Calculated values of density of states near the Fermi level, defect formation energy and outward shift of the neighbours for 9 palladium vacancies are given below. All runs used PBEsol in the unnamed code.

```json
[
  {"crystal": "Pd6Si2Ge", "crystal structure": "P3", "defect": "Pd vacancy (4-fold site), cell of 26 atoms", "DOS within 0.4 eV of the Fermi level (states/eV per atom)": 0.2, "defect formation energy (eV)": 1.610, "mean outward shift of neighbours (Å)": -0.080},
  {"crystal": "Cu4Pd", "crystal structure": "I4/m", "defect": "Pd vacancy, cell of 29 atoms", "DOS within 0.4 eV of the Fermi level (states/eV per atom)": 0.3, "defect formation energy (eV)": 1.611, "mean outward shift of neighbours (Å)": -0.057},
  {"crystal": "NiPdGe", "crystal structure": "Pmn2_1", "defect": "Pd vacancy (site 2 of 2), cell of 23 atoms", "DOS within 0.4 eV of the Fermi level (states/eV per atom)": 0.4, "defect formation energy (eV)": 0.935, "mean outward shift of neighbours (Å)": -0.086},
  {"crystal": "LaYZn5Pd5", "crystal structure": "P3m1", "defect": "Pd vacancy (next to 6 Pd and 2 Zn), cell of 35 atoms", "DOS within 0.4 eV of the Fermi level (states/eV per atom)": 0.4, "defect formation energy (eV)": 1.816, "mean outward shift of neighbours (Å)": -0.129},
  {"crystal": "TlPd3", "crystal structure": "I4/mmm", "defect": "Pd vacancy (site 1 of 3), cell of 31 atoms", "DOS within 0.4 eV of the Fermi level (states/eV per atom)": 0.4, "defect formation energy (eV)": 1.080, "mean outward shift of neighbours (Å)": -0.032},
  {"crystal": "LuInPd", "crystal structure": "P-62m", "defect": "Pd vacancy (next to 6 In and 3 Lu), cell of 26 atoms", "DOS within 0.4 eV of the Fermi level (states/eV per atom)": 0.6, "defect formation energy (eV)": 1.438, "mean outward shift of neighbours (Å)": -0.088},
  {"crystal": "Pd4Mo", "crystal structure": "R-3m", "defect": "Pd vacancy (next to 12 Pd), cell of 34 atoms", "DOS within 0.4 eV of the Fermi level (states/eV per atom)": 1.1, "defect formation energy (eV)": 1.593, "mean outward shift of neighbours (Å)": -0.027},
  {"crystal": "FeNi4Pd2Pt", "crystal structure": "P4mm", "defect": "Pd vacancy, cell of 31 atoms", "DOS within 0.4 eV of the Fermi level (states/eV per atom)": 1.2, "defect formation energy (eV)": 1.467, "mean outward shift of neighbours (Å)": -0.057},
  {"crystal": "NiPd", "crystal structure": "C2/m", "defect": "Pd vacancy (next to 10 Ni and 2 Pd), cell of 23 atoms", "DOS within 0.4 eV of the Fermi level (states/eV per atom)": 1.5, "defect formation energy (eV)": 1.896, "mean outward shift of neighbours (Å)": -0.051}
]
```

The defect formation energy and the density of states near the Fermi level did not follow each other in any clear way here. At the top of the range for defect formation energy stood the Pd vacancy in NiPd with 1.896 eV, and at the bottom stood the Pd vacancy in NiPdGe with 0.935 eV. Although the defect formation energy was almost equal for the Pd vacancy in Cu4Pd and the Pd vacancy in Pd4Mo (1.611 eV, 1.593 eV), the density of states near the Fermi level was 0.3 states/eV per atom for the Pd vacancy in Cu4Pd and 1.1 states/eV per atom for the Pd vacancy in Pd4Mo. The defect energies were calculated for neutral defects, with atoms exchanged with the pure elements.